This file covers 11 crystals that contain copper. Their Fermi velocity and density of states near the Fermi level are results of calculations with PBE in Quantum ESPRESSO 7.5, not measured values. The crystal structures were relaxed beforehand with PBEsol. The mean atomic mass is not a calculated result. It follows directly from the chemical formula.

| crystal | structure | mean Fermi velocity (×10⁵ m/s) | DOS within 0.2 eV of the Fermi level (states/eV per atom) | mean atomic mass (u) |
|---|---|---|---|---|
| Ti2CoCu | P4/mmm | 2.427 | 1.2 | 54.6 |
| TiCu2Mo | P4mm | 2.163 | 1.0 | 67.7 |
| CoCu | WC type | 3.199 | 1.0 | 61.2 |
| CoCuMo2 | P4/mmm | 3.502 | 1.0 | 78.6 |
| Cu2NCl | P3m1 | 2.180 | 0.9 | 44.1 |
| Zr2CoCu | Pm | 2.307 | 0.9 | 76.2 |
| CoCu2 | I4/mmm | 3.660 | 0.8 | 62.0 |
| CuRu3 | P-6m2 | 5.086 | 0.7 | 91.7 |
| NiCu2Pt | C2/m | 4.615 | 0.6 | 95.2 |
| ZnNiCuAu | F-43m | 7.521 | 0.4 | 96.1 |
| CdCuO2 | P-4m2 | 4.790 | 0.2 | 52.0 |

The Fermi velocity ranges from 2.163 ×10⁵ m/s for TiCu2Mo to 7.521 ×10⁵ m/s for ZnNiCuAu. In general, a higher density of states near the Fermi level is accompanied by a lower Fermi velocity, with some exceptions. CoCu and Cu2NCl run against the tendency: with a density of states near the Fermi level of 1.0 states/eV per atom against 0.9 states/eV per atom, CoCu has the higher density of states near the Fermi level, whereas its Fermi velocity, 3.199 ×10⁵ m/s against 2.180 ×10⁵ m/s, is higher. A second departure from the tendency appears in the comparison of CoCuMo2 with Zr2CoCu. Here CoCuMo2 has the higher density of states near the Fermi level (1.0 states/eV per atom versus 0.9 states/eV per atom), whereas its Fermi velocity, 3.502 ×10⁵ m/s, is higher than the 2.307 ×10⁵ m/s computed for Zr2CoCu.